## Calculated mean nearest-neighbour distance and bulk modulus of crystals of the Cu3Au type

The table below gives the mean nearest-neighbour distance and bulk modulus for 6 crystals of the Cu3Au type, all of them calculated with r2SCAN+SOC in the unnamed plane-wave code.

```json
[
  {"crystal": "LaIn3", "mean nearest-neighbour distance (Å)": 3.37, "bulk modulus (GPa)": 54.96},
  {"crystal": "LuIn3", "mean nearest-neighbour distance (Å)": 3.22, "bulk modulus (GPa)": 62.49},
  {"crystal": "LaPd3", "mean nearest-neighbour distance (Å)": 2.97, "bulk modulus (GPa)": 118.76},
  {"crystal": "TiPd3", "mean nearest-neighbour distance (Å)": 2.75, "bulk modulus (GPa)": 198.29},
  {"crystal": "ZrIr3", "mean nearest-neighbour distance (Å)": 2.80, "bulk modulus (GPa)": 288.14},
  {"crystal": "TaIr3", "mean nearest-neighbour distance (Å)": 2.76, "bulk modulus (GPa)": 348.33}
]
```

I observe a general tendency for the mean nearest-neighbour distance to be smaller in crystals whose bulk modulus is higher, with some exceptions. An exception is ZrIr3: its bulk modulus of 288.14 GPa is higher than that of TiPd3 (198.29 GPa), but its mean nearest-neighbour distance is larger, 2.80 Å compared with 2.75 Å. Of the crystals in the table, LaIn3 has the largest mean nearest-neighbour distance, 3.37 Å, and TiPd3 has the smallest, 2.75 Å.